# Computed bulk modulus, Young's modulus and density of crystals of three elements

The table lists bulk modulus, Young's modulus and density for 6 crystals of three elements, calculated at the r2SCAN+D3(BJ) level with VASP. Unlike the other columns, the mean atomic mass follows directly from the formula.

| crystal | mean atomic mass (u) | bulk modulus (GPa) | Young's modulus (GPa) | density (g/cm³) |
|---|---|---|---|---|
| Si2SnC (I-42d) | 47 | 118.53 | 196.5 | 4.63 |
| MgSiAs2 (I-42d) | 51 | 68.62 | 83.8 | 3.65 |
| ZrSeS (P2/m) | 67 | 36.01 | 60.2 | 4.63 |
| SiGe3S8 (I-42m) | 42 | 34.78 | 51.9 | 3.20 |
| BiSbTe3 (R3m) | 143 | 30.68 | 49.0 | 7.01 |
| CdHgS2 (P-4m2) | 94 | 62.18 | 41.9 | 6.16 |

A higher mean atomic mass generally goes with a higher density across these crystals. MgSiAs2 and Si2SnC go against this tendency: MgSiAs2 has the higher mean atomic mass (51 u against 47 u), yet its density is lower (3.65 g/cm³ against 4.63 g/cm³).

More room per atom makes MgSiAs2 less dense than Si2SnC even though its atoms are heavier. The volumes per atom are 22.99 Å³ and 16.76 Å³, and density is the mean atomic mass divided by the volume per atom. Averaged over the 3 crystals that contain silicon, the density is 3.83 g/cm³, compared with 5.93 g/cm³ for the rest. BiSbTe3 has the highest density in the table (7.01 g/cm³), and SiGe3S8 has the lowest density (3.20 g/cm³).